The table lists the work function and density of states near the Fermi level of 11 films that contain carbon. All values were calculated with vdW-DF-cx in SIESTA. All geometries had been optimized with PBE before this work.

```
crystal         crystal structure    film  work function (eV)  DOS within 0.2 eV of the Fermi level (states/eV per atom)
WMoC(010)                P2_12_12  10.5 Å                3.43                                                      0.695
ZrTiCS(11-20)                 R3m   5.0 Å                3.38                                                      0.546
Hf2InC(10-10)            P6_3/mmc  14.4 Å                3.17                                                      0.506
LaNiC2(010)                  Amm2   6.9 Å                3.21                                                      0.558
Zr2HfCN2(001)                Immm  14.7 Å                2.14                                                      0.317
TaNbC2(10-10)                R-3m   3.7 Å                3.66                                                      0.487
TaC(110)                rock salt  11.1 Å                4.02                                                      0.367
Hf5CN4(110)                  I4/m  15.3 Å                2.31                                                      0.302
ZrTa2C3(001)                 Immm   9.6 Å                4.21                                                      0.373
TaNbTeC(100)                 Imm2   4.8 Å                3.96                                                      0.837
Al4SiC2(11-20)               R-3m   8.9 Å                4.01                                                      0.074
```

In this table, density of states near the Fermi level and work function show no clear relation. The highest density of states near the Fermi level in the table belongs to TaNbTeC(100) (0.837 states/eV per atom). The lowest density of states near the Fermi level belongs to Al4SiC2(11-20) (0.074 states/eV per atom).